We calculate the surface energy and mean nearest-neighbour distance of 13 films with (10-10) faces with rigid-ion Morse, using LAMMPS 22 Jul 2025, and collect the results in the table below.

```
crystal	crystal structure	film	surface energy (J/m²)	mean nearest-neighbour distance (Å)
MgO(10-10)	P6_3/mmc	12.2 Å	1.084	2.011
BaZnO2(10-10)	P3_121	11.9 Å	1.126	2.112
AlCuO2(10-10)	P6_3/mmc	7.4 Å	1.210	1.837
ZnO(10-10)	wurtzite	5.7 Å	1.212	1.906
MgZn5O6(10-10)	P31m	9.7 Å	1.275	1.938
Mg5ZnO6(10-10)	P31m	5.0 Å	1.278	1.946
CaMgO2(10-10)	R-3m	3.7 Å	1.512	2.123
MgNiO2(10-10)	R-3m	3.5 Å	1.895	2.005
ScAl3O6(10-10)	P-3m1	10.9 Å	1.941	1.845
ZrGe2O6(10-10)	P-31m	12.7 Å	2.278	1.848
Mn2NiO3(10-10)	P-3m1	8.0 Å	2.452	2.037
Mg2ZnO3(10-10)	P-3m1	10.4 Å	2.784	1.996
MgNi2O3(10-10)	P-3m1	7.7 Å	2.905	1.965
```

Comparing the mean nearest-neighbour distance with the surface energy, we see no consistent pattern. The mean nearest-neighbour distance spans from 1.837 Å for AlCuO2(10-10) to 2.123 Å for CaMgO2(10-10).